### Calculated elastic constant C12, Debye temperature and minimum direct gap of crystals that contain sulfur

For 8 crystals that contain sulfur, the table gives elastic constant C12, Debye temperature and minimum direct gap. The values come from PBEsol calculations run in VASP.

| crystal | structure | C12 (GPa) | elastic Debye temperature (K) | minimum direct gap (eV) |
|---|---|---|---|---|
| CdSiCS | P3m1 | 63.84 | 474 | 0.8 |
| Tl4SnS4 | P-43m | 23.92 | 84 | 1.3 |
| SnS2 | Fd-3m | 28.67 | 288 | 1.2 |
| ZnBe3Se2S2 | R3m | 47.23 | 454 | 2.6 |
| LiCSN | R3m | 11.25 | 233 | 4.8 |
| Be2SeS | I-42d | 58.88 | 549 | 2.6 |
| Cd2SeS | P-4m2 | 35.79 | 199 | 0.7 |
| Al2CS | P3m1 | 69.22 | 629 | 2.2 |

The highest Debye temperature in the table belongs to Al2CS, at 629 K, and the lowest to Tl4SnS4, at 84 K. On the whole, Debye temperature follows elastic constant C12: where the elastic constant C12 is higher, the Debye temperature tends to be higher. The trend does not hold for CdSiCS and Be2SeS. Although the elastic constant C12 of CdSiCS is higher (63.84 GPa versus 58.88 GPa), its Debye temperature is lower (474 K versus 549 K).